The shear modulus, density, Debye temperature and mean nearest-neighbour distance shown here for 7 crystals that contain selenium are calculated values. The unnamed code was used, with LDA as the method.

| crystal | shear modulus (GPa) | density (g/cm³) | elastic Debye temperature (K) | mean nearest-neighbour distance (Å) |
|---|---|---|---|---|
| Zn2TeSe (P-4m2) | 28.2 | 5.8 | 253.8 | 2.48 |
| Zn2Cd4Te4SeS (C2) | 18.3 | 5.9 | 193.5 | 2.57 |
| Cd6TeSe3S2 (P3m1) | 15.6 | 5.7 | 186.1 | 2.56 |
| Y2Te2Se (P-6m2) | 13.9 | 5.1 | 172.8 | 2.88 |
| Ba4SeS7 (P1) | 13.4 | 4.3 | 196.3 | 2.46 |
| Ba2Se3S (Pc) | 12.9 | 5.0 | 172.9 | 2.62 |
| Li3PSe4 (I-42m) | 9.1 | 3.6 | 192.8 | 2.32 |

The highest shear modulus in the table is found for Zn2TeSe (28.2 GPa), the lowest for Li3PSe4 (9.1 GPa). Crystals with a higher shear modulus tend to have a higher density as well. Zn2TeSe and Zn2Cd4Te4SeS go against this. Although the shear modulus of Zn2TeSe (28.2 GPa) is higher than that of Zn2Cd4Te4SeS (18.3 GPa), a lower density is obtained for Zn2TeSe: 5.8 g/cm³ against 5.9 g/cm³. Among the listed crystals, 4 contain tellurium. Their mean shear modulus is 19.0 GPa, against 11.8 GPa for the others. Slightly smaller volumes than measured are typical for LDA, so the densities listed here are likely slightly too high.